Change in volume per atom and maximum gap near the Fermi level of point defects in crystals that contain chlorine

The following 6 point defects in crystals that contain chlorine are listed with their change in volume per atom and maximum gap near the Fermi level, as calculated in VASP 6.6.1 with PBE.

| crystal | crystal structure | defect | change in volume (%) | max. gap near the Fermi level (eV) |
|---|---|---|---|---|
| AgCl | R-3m | Cd-doped, −3% biaxial strain in the (111) plane, cell of 32 atoms | 1.87 | 0.8 |
| K6BrCl5 | P2/m | Rb-doped, cell of 24 atoms | 1.26 | 4.7 |
| CsRbCl2O6 | R3m | I-doped, cell of 30 atoms | 0.61 | 4.4 |
| NaLiCl2O8 | Amm2 | S-doped, cell of 24 atoms | 2.30 | 5.4 |
| Cs2Au2Br3Cl3 | Fmm2 | Te-doped, cell of 30 atoms | 1.35 | 1.0 |
| Cs2LiLuCl6 | Fm-3m | Bi-doped, cell of 40 atoms | 1.41 | 4.3 |

The data show no clear dependence of change in volume per atom on maximum gap near the Fermi level. The 3 crystals that contain caesium have a mean change in volume per atom of 1.12 %, the others one of 1.81 %.